**Calculated work function and density of states near the Fermi level for single layers**

The table below lists the work function and density of states near the Fermi level of 6 single layers, calculated with PBE in GPAW. The geometries were not optimized with the present method. They had been relaxed with PBE+D3(BJ) in advance.

```
crystal  work function (eV)  DOS within 0.2 eV of the Fermi level (states/eV per atom)
ReMoSe4                4.28                                                      0.422
InAsS4                 5.98                                                      0.347
TaS2                   5.07                                                      0.490
ReMoS4                 4.48                                                      0.521
VS2                    5.42                                                      0.786
NbSe2                  5.51                                                      0.874
```

Comparing the columns for work function and density of states near the Fermi level reveals no consistent trend. The density of states near the Fermi level ranges from 0.347 states/eV per atom for InAsS4 to 0.874 states/eV per atom for NbSe2.